## Electron affinity, band gap and ionisation energy of single layers

Each of the 14 single layers in this table has its electron affinity, band gap and ionisation energy given, calculated with HSE06 in Quantum ESPRESSO. All structures were first relaxed with PBE. The calculations here then started from them.

| crystal | electron affinity (eV) | band gap (eV) | ionisation energy (eV) |
|---|---|---|---|
| Si5C3 | 3.134 | 2.0 | 5.1 |
| BP | 4.056 | 1.4 | 5.4 |
| B2PN | 2.800 | 2.8 | 5.6 |
| B4PN3 | 1.929 | 3.8 | 5.7 |
| HgI2 | 4.823 | 2.3 | 7.1 |
| CdI2 | 3.839 | 3.5 | 7.3 |
| MnCl2 | 3.238 | 4.7 | 7.9 |
| H3BrO | 1.964 | 6.4 | 8.3 |
| MgHgCl4 | 4.830 | 3.7 | 8.5 |
| ZnCl2 | 3.038 | 5.8 | 8.9 |
| MgCdCl4 | 3.493 | 5.4 | 8.9 |
| MgZnCl4 | 3.050 | 5.9 | 8.9 |
| CaMgCl4 | 2.292 | 6.9 | 9.2 |
| H3OF | 1.394 | 9.0 | 10.4 |

The ionisation energy ranges from 5.1 eV for Si5C3 up to 10.4 eV for H3OF. Crystals with a larger band gap mostly have a higher ionisation energy too. MgCdCl4 and H3BrO are one counterexample. The band gap of H3BrO (6.4 eV) is larger than that of MgCdCl4 (5.4 eV), but the ionisation energy of H3BrO (8.3 eV) is lower than that of MgCdCl4 (8.9 eV). Another pair that does not fit is B4PN3 and CdI2. With 3.8 eV against 3.5 eV, B4PN3 has the larger band gap. Its ionisation energy, however, is lower: 5.7 eV for B4PN3 against 7.3 eV for CdI2.